Using VASP with PBEsol, we computed density of states near the Fermi level and volume per atom for 21 crystals of space group P6_3/mmc. The values follow.

| crystal | DOS within 0.2 eV of the Fermi level (states/eV per atom) | volume per atom (Å³) |
|---|---|---|
| NbN | 0.58 | 10.59 |
| Mn3Pt | 0.56 | 11.49 |
| YTiO3 | 0.49 | 12.49 |
| Li2CuP | 0.09 | 13.14 |
| Ta2CS | 0.36 | 13.33 |
| Ru3Ge | 1.49 | 13.58 |
| IrRuGe | 0.68 | 13.95 |
| Pd2Ge | 0.51 | 14.61 |
| TaIr3 | 0.36 | 14.66 |
| TlGeN2 | 0.34 | 16.32 |
| Ti3Sn | 1.03 | 17.34 |
| Ti3Bi | 1.50 | 17.99 |
| Ti2AlSn | 0.89 | 18.00 |
| Sc3Al | 1.50 | 20.98 |
| LaAu3 | 0.43 | 21.59 |
| Mg3Sn | 0.45 | 22.07 |
| SrIrAs | 0.78 | 22.76 |
| Y2In | 1.31 | 27.22 |
| SrTl2 | 0.27 | 30.50 |
| K2HgAs | 0.66 | 30.83 |
| HgTe | 0.54 | 33.76 |

Sorting by the volume per atom gives no clear trend in the density of states near the Fermi level. The volume per atom spans from 10.59 Å³ for NbN to 33.76 Å³ for HgTe. Although Ti3Bi and Ti2AlSn nearly match in volume per atom (17.99 Å³ against 18.00 Å³), their densities of states near the Fermi level are clearly apart, 1.50 states/eV per atom against 0.89 states/eV per atom.